Bulk modulus, maximum zone-centre phonon frequency without LO shift and shear modulus across crystals that contain rhenium

The bulk modulus, maximum zone-centre phonon frequency without LO shift and shear modulus below were calculated for 10 crystals that contain rhenium with PET-OMat-S, using UPET.

```
crystal    structure  bulk modulus (GPa)  max. phonon at Γ, no LO shift (cm⁻¹)  shear modulus (GPa)
VIr6Re         P-6m2                 363                                   241                  196
Mn3Pt2Re3      P-6m2                 265                                   240                  119
Ni4ReMo         C2/m                 243                                   274                  108
GaAuRe2       P4/mmm                 227                                   232                   84
FeRe3Si4          R3                 226                                   444                   95
YRh2ReSi2       Cmmm                 181                                   437                   94
CoReGe2         P2_1                 169                                   293                   73
ReMoO6          P2/m                 150                                   918                  100
FeReS4          P2/m                 142                                   431                  100
ReW2S6O3        Cmmm                  92                                   629                   58
```

Bulk modulus and maximum zone-centre phonon frequency without LO shift mostly run opposite: a higher bulk modulus usually comes with a lower maximum zone-centre phonon frequency without LO shift. Compare VIr6Re and GaAuRe2: the bulk modulus of VIr6Re is higher (363 GPa against 227 GPa), but its maximum zone-centre phonon frequency without LO shift is higher (241 cm⁻¹ against 232 cm⁻¹). ReMoO6 has the highest maximum zone-centre phonon frequency without LO shift in the table, 918 cm⁻¹, and GaAuRe2 the lowest maximum zone-centre phonon frequency without LO shift, 232 cm⁻¹.